Distance to the site's neighbours, change in volume per atom and substitution energy of point defects in crystals that contain gallium

We run PET-OMat-S calculations in UPET 0.3.1 on 16 point defects in crystals that contain gallium and collect their distance to the site's neighbours, change in volume per atom and substitution energy in the table below.

\begin{tabular}{lrrrrr}
\hline
crystal & crystal structure & defect & mean distance to neighbours (Å) & change in volume (\%) & substitution energy (eV) \\
\hline
GaAlP2 & Pmc2\_1 & C-doped, cell of 32 atoms & 2.03 & -3.01 & 2.1 \\
AlGa5As6 & P3m1 & Si-doped, cell of 48 atoms & 2.44 & -0.10 & 0.9 \\
GaInSb2 & R3m & Mg-doped, cell of 28 atoms & 2.84 & 0.58 & -0.1 \\
Al2GaN3 & Cmc2\_1 & S-doped, cell of 36 atoms & 2.24 & 3.13 & 2.1 \\
GaIn3O6 & R3 & Zn-doped, cell of 40 atoms & 2.21 & -0.87 & 1.6 \\
Al2Ga5As6P & R3m & Sb-doped, cell of 42 atoms & 2.62 & 1.16 & 0.6 \\
GaAl3N4 & Pm & Mg-doped, cell of 32 atoms & 2.06 & 1.77 & 2.4 \\
GaAlN2 & P-4m2 & C-doped, cell of 32 atoms & 1.95 & 1.20 & 3.8 \\
GaAl3As4 & P2/m & Pb-doped, cell of 32 atoms & 2.88 & 2.75 & 1.1 \\
Al3Ga3PN5 & P3m1 & Cd-doped, cell of 36 atoms & 2.24 & 1.66 & 1.8 \\
Ta3Ga2 & P4/mbm & Al-doped, cell of 30 atoms & 2.68 & 0.14 & 0.1 \\
GaAs & zinc blende & Te-doped, cell of 32 atoms & 2.73 & 2.17 & 0.3 \\
Ga2BP3 & Cc & Se-doped, cell of 36 atoms & 2.16 & 1.00 & 0.5 \\
AlGaInP3 & P3m1 & Cd-doped, cell of 24 atoms & 2.53 & -0.20 & 0.8 \\
Ga5InBAs7 & R3m & Sn-doped, cell of 56 atoms & 2.62 & 0.22 & 0.2 \\
GaN & wurtzite & Mo-doped, cell of 36 atoms & 2.03 & 1.24 & 2.9 \\
\hline
\end{tabular}

Substitution energy and distance to the site's neighbours tend to pull in opposite directions here: a higher substitution energy usually comes with a smaller distance to the site's neighbours. Pb-doped GaAl3As4 breaks this: its substitution energy is 1.1 eV against 0.2 eV for Sn-doped Ga5InBAs7, so it has the higher substitution energy, yet its distance to the site's neighbours of 2.88 Å is larger than the 2.62 Å of Sn-doped Ga5InBAs7. Among these crystals, 5 contain nitrogen. Their substitution energy averages 2.6 eV, compared with 0.7 eV for the others. If we scan the substitution energy column, C-doped GaAlN2 comes out on top and Mg-doped GaInSb2 ends up at the bottom.